## Crystals of four elements: calculated effective electron mass and band gap

Using r2SCAN as implemented in VASP, we computed the effective electron mass and band gap of 13 crystals of four elements. The table below summarizes these values. Before these calculations, the structures had been relaxed with PBEsol. The mean atomic mass is included for reference and is obtained from the formula alone, not from the calculations.

```
crystal      structure  mean atomic mass (u)  electron mass (mₑ)  band gap (eV)
InSbTe2Se           Cm                   114                0.22           0.30
Lu2YScO6        P4/mmm                    58                1.23           0.87
YSc2InN4          R-3m                    44                0.42           1.11
Al5Sb2As2P          Cm                    56                0.34           1.27
Ba2TaBiS6        Fm-3m                    86                0.65           1.32
AgAuRe2O8          I-4                    67                0.90           1.38
ScGa2InO6         P3m1                    40                0.27           2.59
ZrHfPb2O6         Amm2                    78                0.33           2.62
HfSnPb2O6         P4mm                    81                0.35           2.89
HfSn2Pb3O9        Cmmm                    79                0.32           3.14
Al4GaIn3O12         R3                    36                0.32           3.38
BaSrZr2O6         Pmm2                    50                0.60           3.80
Sc2TaNbO8           P2                    41                2.00           4.18
```

The data give no clear sign that the band gap depends on the effective electron mass in this set. Of the entries, 4 crystals contain scandium, and their mean effective electron mass is 0.98 mₑ, whereas the remaining crystals average 0.45 mₑ. Among these crystals, Sc2TaNbO8 has the largest effective electron mass at 2.00 mₑ, while InSbTe2Se has the smallest at 0.22 mₑ.